# Crystals of space group Cmm2 that contain sulfur: band gap, mean nearest-neighbour distance and lattice parameter b

The band gap, mean nearest-neighbour distance and lattice parameter b listed here for 9 crystals of space group Cmm2 that contain sulfur are calculated values (PBEsol, VASP 6.6.1). The mean atomic mass is not a calculated result but follows from the formula.

| crystal | band gap (eV) | mean nearest-neighbour distance (Å) | b (Å) | mean atomic mass (u) |
|---|---|---|---|---|
| Cu8Te3SeS4 | 0.00 | 2.3700 | 11.81 | 68.65 |
| In8Te3SeS4 | 0.00 | 2.7626 | 11.42 | 94.29 |
| Na2Cd3Se2S2 | 1.03 | 2.6199 | 8.85 | 67.25 |
| TaNbW2S8 | 0.00 | 2.3631 | 8.34 | 74.83 |
| ZnCd3Se2S2 | 0.82 | 2.4452 | 8.29 | 78.08 |
| Mg5Cd3S8 | 2.23 | 2.4593 | 8.10 | 44.70 |
| NbCu3S2O2 | 1.21 | 2.0948 | 7.74 | 47.46 |
| FeCu3Se2S2 | 0.00 | 2.2572 | 7.73 | 58.57 |
| Mg3Be3Cd2S8 | 2.79 | 2.2750 | 7.57 | 36.33 |

The lattice parameter b is largest for Cu8Te3SeS4 (11.81 Å) and smallest for Mg3Be3Cd2S8 (7.57 Å). In this table, a larger lattice parameter b usually comes with a higher mean atomic mass. The tendency fails for Cu8Te3SeS4 compared with ZnCd3Se2S2. Its lattice parameter b is larger (11.81 Å against 8.29 Å), but its mean atomic mass is lower (68.65 u against 78.08 u). Mean lattice parameter b: 9.62 Å for the 5 crystals that contain selenium, 7.94 Å for the remaining ones. Some of these crystals exist only on paper, and calculations of this kind do not show which of them can be made.